With PBEsol+D3(BJ) in GPAW, the band gaps were calculated for 6 crystals of space group R3m that contain sulfur. The table collects the results. For the crystal structures, a prior relaxation with r2SCAN was used. Mean atomic masses are derived from the formulas and do not come from the calculations.

| crystal | mean atomic mass (u) | band gap (eV) |
|---|---|---|
| ZnGaSbS | 72.23 | 0.00 |
| RbS3Br | 52.31 | 1.59 |
| ZnGaAsS | 60.52 | 0.90 |
| GaHgSbS | 106.03 | 0.00 |
| MgHgS2 | 72.25 | 0.74 |
| CuCSN | 30.41 | 2.17 |

The 3 crystals that contain gallium have a mean band gap of 0.30 eV. For the others, the mean is 1.50 eV. A higher mean atomic mass usually comes with a smaller band gap in this table, with some exceptions. One exception is MgHgS2: its mean atomic mass is higher than that of ZnGaSbS (72.25 u against 72.23 u), yet its band gap is larger, at 0.74 eV against 0.00 eV.